Computed change in volume per atom and distance to the site's neighbours for point defects in crystals that contain beryllium

This table holds change in volume per atom and distance to the site's neighbours for 9 point defects in crystals that contain beryllium. The calculations used SevenNet-l3i5 as implemented in SevenNet 0.13.0.

```
crystal     crystal structure                      defect  change in volume (%)  mean distance to neighbours (Å)
BeF2                   P6_222   B-doped, cell of 27 atoms                -3.015                           1.4019
Be2Cu             cubic Laves  Ni-doped, cell of 24 atoms                -0.961                           2.4874
Zn3BeO4                    Cm                    8.33% Cu                -0.437                           1.9796
BeCu2GeSe4              I-42m  Sb-doped, cell of 32 atoms                 1.339                           2.5511
BeCdGe2As4                I-4  Ga-doped, cell of 40 atoms                 0.022                           2.5012
TaBe2             cubic Laves  Mo-doped, cell of 24 atoms                -1.386                           2.7307
LiBeAs                 P4/nmm  Ge-doped, cell of 24 atoms                 0.073                           2.2749
BeCo                CsCl type  Ga-doped, cell of 32 atoms                 3.091                           2.3427
Be2GaCuSe4              I-42m  Ag-doped, cell of 32 atoms                 1.953                           2.5817
```

There is no clear trend between change in volume per atom and distance to the site's neighbours among these crystals.